Below are calculated values of the band gap and effective electron mass for 7 crystals that contain mercury, obtained with rVV10 in VASP 6.6.1. The mean atomic mass listed in the table is taken from the formula rather than from the calculations.

| crystal | band gap (eV) | electron mass (mₑ) | mean atomic mass (u) |
|---|---|---|---|
| HgH6C2 (P2_1/c) | 3.88 | 0.9 | 26 |
| HgH4C3NCl2 (P-1) | 2.51 | 1.5 | 30 |
| HgH14C14N2Cl2O (P-1) | 1.91 | 2.7 | 15 |
| HgGe2Br6 (P-3m1) | 1.66 | 0.5 | 92 |
| ZnHg2S3 (P1) | 0.96 | 0.4 | 94 |
| Zn5HgS6 (P1) | 0.87 | 0.1 | 60 |
| Zn2HgS3 (P1) | 0.72 | 0.2 | 71 |

The effective electron mass is largest for HgH14C14N2Cl2O (2.7 mₑ) and smallest for Zn5HgS6 (0.1 mₑ). As a rule, though not in every case, the crystals with a larger band gap are also those with a larger effective electron mass. HgH6C2 and HgH14C14N2Cl2O run against this tendency. Although the band gap of HgH6C2 is larger, 3.88 eV as against 1.91 eV, its effective electron mass (0.9 mₑ) is smaller than that of HgH14C14N2Cl2O (2.7 mₑ). For the 3 crystals that contain carbon, the mean effective electron mass comes to 1.7 mₑ, and for the rest it comes to 0.3 mₑ.